This memo collects calculated Young's modulus, Poisson's ratio and minimum optical phonon frequency for 14 crystals of three elements. The calculations were run with GAM in VASP.

| crystal | Young's modulus (GPa) | Poisson's ratio | min. optical phonon at Γ (cm⁻¹) |
|---|---|---|---|
| IrGeP (Pmn2_1) | 266.4 | 0.200 | 112.1 |
| Al2CoNi (Heusler) | 240.7 | 0.234 | 212.9 |
| TaAl3Ni2 (P4/mmm) | 238.0 | 0.252 | 116.5 |
| NbAl3Ni2 (P4/mmm) | 233.1 | 0.251 | 138.5 |
| NiPt2Sn (P4/mmm) | 225.6 | 0.275 | 106.0 |
| SrB2C2 (I4/mcm) | 223.7 | 0.211 | 134.5 |
| AgPN2 (I-42d) | 222.9 | 0.280 | 91.3 |
| Al2NiRh (Heusler) | 175.0 | 0.325 | 181.7 |
| Al2NiAg (Heusler) | 132.3 | 0.324 | 142.6 |
| Mg6Se5S (C2/m) | 89.2 | 0.230 | 71.7 |
| SrCa2S3 (P-3m1) | 88.0 | 0.220 | 95.3 |
| SrIrAs (P6_3/mmc) | 76.8 | 0.319 | 43.4 |
| SrCa2Se3 (P-3m1) | 68.8 | 0.224 | 70.3 |
| SrCa2Te3 (P-3m1) | 49.9 | 0.235 | 57.6 |

The minimum optical phonon frequency and the Young's modulus mostly move in the same direction. A crystal with a higher minimum optical phonon frequency usually also has a higher Young's modulus. One exception: Al2NiRh has a higher minimum optical phonon frequency than IrGeP (181.7 cm⁻¹ against 112.1 cm⁻¹), while the Young's modulus of Al2NiRh is lower (175.0 GPa against 266.4 GPa).